## Point defects in crystals that contain silicon: change in volume per atom and distance to the site's neighbours

Below you find the change in volume per atom and distance to the site's neighbours of 11 point defects in crystals that contain silicon. None of these values were measured. They were calculated with PBEsol in GPAW.

| crystal | crystal structure | defect | change in volume (%) | mean distance to neighbours (Å) |
|---|---|---|---|---|
| Si4SnC5 | P3m1 | N-doped, cell of 40 atoms | -0.2 | 1.95 |
| SiGe5 | P3m1 | B-doped, cell of 36 atoms | -2.5 | 2.14 |
| SiGe7 | Amm2 | B-doped, cell of 32 atoms | -2.7 | 2.14 |
| Si | R-3m | 3.12% P, −2% biaxial strain in the (111) plane | -0.1 | 2.32 |
| Si2GeC | Pmm2 | 12.5% P | -0.8 | 2.32 |
| Si3Ge5 | P3m1 | 5% Ga | 0.0 | 2.41 |
| Si5Ge | C2/m | 5% As | 0.4 | 2.45 |
| V3Si | Pm-3n | 25% Zn | 1.0 | 2.67 |
| Ti5Si3 | P6_3/mcm | 5% Nb | 0.1 | 2.98 |
| Ta2Si | I4/mcm | 6.25% Hf | 0.8 | 3.03 |
| HfPdSi | Pnma | 25% Sc | 0.3 | 3.03 |

The change in volume per atom and the distance to the site's neighbours tend to move together. Where the change in volume per atom is larger, the distance to the site's neighbours is usually larger too. A few crystals may not follow this. Here is one exception. The change in volume per atom of V3Si with 25% Zn is 1.0 %, and that of HfPdSi with 25% Sc is 0.3 %. So V3Si with 25% Zn has the larger change in volume per atom. But the distance to the site's neighbours of V3Si with 25% Zn is smaller: 2.67 Å, compared with 3.03 Å for HfPdSi with 25% Sc. Let us start with the change in volume per atom. V3Si with 25% Zn has the largest change in volume per atom in the table, at 1.0 %. B-doped SiGe7 has the smallest, at -2.7 %.